The table lists Debye temperature and bulk modulus for 16 crystals that contain indium. All values were calculated with LDA in CP2K.

```
crystal       structure  elastic Debye temperature (K)  bulk modulus (GPa)
InS                Pnnm                          238.0               38.90
Ca2InSb            Amm2                          248.7               44.64
In2BiAs           I-42d                          189.5               48.47
Ga5In3Sb8         I-4m2                          228.6               51.07
Al2InSb3           Imm2                          257.8               53.04
Al2GaInSb4           Pm                          257.1               53.67
InAs        zinc blende                          242.2               59.46
In4SbP3           P-43m                          260.8               62.38
In2CuAsSe2        I-4m2                          235.8               64.72
InBSb2            P-4m2                          259.1               65.83
In4AsP3           I-42m                          285.2               68.00
Al2InAs3           Imm2                          329.5               69.19
InCuSeS              Cc                          262.6               74.85
GaInS3              R3c                          285.6               88.15
InN            wurtzite                          381.6              144.43
YInO3               R3c                          431.1              161.67
```

The highest bulk modulus belongs to YInO3. The lowest belongs to InS. The Debye temperature and the bulk modulus tend to rise together. One exception involves Al2InSb3 and In2CuAsSe2. Of the two, Al2InSb3 has the higher Debye temperature, 257.8 K to 235.8 K. Its bulk modulus, at 53.04 GPa, is lower than the 64.72 GPa of In2CuAsSe2.